### Films that contain magnesium: electron affinity, band gap and ionisation energy

Collected below are 11 films that contain magnesium and their electron affinity, band gap and ionisation energy, each value the result of an LDA calculation in SIESTA. The atoms sit where a prior relaxation with PBE placed them.

<table>
<tr><th>crystal</th><th>crystal structure</th><th>film</th><th>electron affinity (eV)</th><th>band gap (eV)</th><th>ionisation energy (eV)</th></tr>
<tr><td>MgGaInO4(11-20)</td><td>R3m</td><td>5.1 Å</td><td>4.622</td><td>1.376</td><td>6.00</td></tr>
<tr><td>MgZnO2(11-20)</td><td>R-3m</td><td>4.6 Å</td><td>4.240</td><td>0.192</td><td>4.43</td></tr>
<tr><td>MgCd3HgTe5(100)</td><td>Imm2</td><td>7.0 Å</td><td>3.958</td><td>1.391</td><td>5.35</td></tr>
<tr><td>BaMg2Sb2(10-11)</td><td>P-3m1</td><td>14.9 Å</td><td>3.648</td><td>0.943</td><td>4.59</td></tr>
<tr><td>Mg4Te3Se(010)</td><td>Cm</td><td>9.0 Å</td><td>3.548</td><td>2.539</td><td>6.09</td></tr>
<tr><td>MgAl2N2(11-20)</td><td>R-3m</td><td>9.1 Å</td><td>3.304</td><td>0.823</td><td>4.13</td></tr>
<tr><td>MgCdTe2(11-20)</td><td>P3m1</td><td>4.6 Å</td><td>3.233</td><td>2.694</td><td>5.93</td></tr>
<tr><td>MgCO3(110)</td><td>Pnma</td><td>7.0 Å</td><td>2.992</td><td>3.523</td><td>6.51</td></tr>
<tr><td>Mg3ZnO4(100)</td><td>I4/mmm</td><td>6.4 Å</td><td>2.623</td><td>2.472</td><td>5.09</td></tr>
<tr><td>MgO(11-20)</td><td>P6_3/mmc</td><td>8.8 Å</td><td>2.371</td><td>3.098</td><td>5.47</td></tr>
<tr><td>Mg3PN(100)</td><td>Pnma</td><td>11.8 Å</td><td>2.008</td><td>1.276</td><td>3.28</td></tr>
</table>

- MgCO3(110) tops the list for ionisation energy with 6.51 eV, while Mg3PN(100) comes last with 3.28 eV.
- As a rule, band gap and ionisation energy rise together in this table.
- Not every pair fits. With a band gap of 2.472 eV, Mg3ZnO4(100) is ahead of MgGaInO4(11-20) at 1.376 eV, but its ionisation energy of 5.09 eV is lower than the 6.00 eV of MgGaInO4(11-20).